The rows hold 14 crystals of three elements. Their minimum direct gap and effective hole mass are calculated values, obtained with PBE+D3 in SIESTA 5.4.2. Before these calculations, each structure was relaxed with PBE+D3(BJ). Unlike the other values, mean atomic mass is taken directly from the formula.

\begin{tabular}{lrrr}
\hline
crystal & mean atomic mass (u) & minimum direct gap (eV) & hole mass (mₑ) \\
\hline
SiGeP2 (Cm) & 41 & 0.37 & 0.32 \\
Ge2AsP (Cm) & 63 & 0.38 & 0.31 \\
Sb2Te2S (R3m) & 106 & 0.48 & 0.15 \\
In2SeS (P3m1) & 85 & 0.57 & 0.19 \\
Ga3InSe4 (P3m1) & 80 & 0.59 & 0.18 \\
Ga3InSe4 (Cm) & 80 & 0.63 & 0.18 \\
GaIn3S4 (Cm) & 68 & 0.90 & 0.28 \\
MgSbSe3 (R-3) & 77 & 1.11 & 0.86 \\
Al8Se5S3 (Pm) & 44 & 1.19 & 0.48 \\
Ga3InS4 (P3m1) & 57 & 1.25 & 0.40 \\
MgSn3O4 (Cm) & 56 & 1.32 & 1.61 \\
PbGeO3 (Cmcm) & 66 & 1.83 & 1.24 \\
AlInS3 (Cm) & 48 & 1.94 & 0.74 \\
AlB5N6 (P-62m) & 14 & 3.74 & 0.92 \\
\hline
\end{tabular}

Effective hole mass and minimum direct gap go together, as a rule. A larger effective hole mass mostly comes with a larger minimum direct gap. SiGeP2 and Ga3InSe4 (Cm) go against this. SiGeP2 has the larger effective hole mass (0.32 mₑ against 0.18 mₑ) but the smaller minimum direct gap (0.37 eV against 0.63 eV).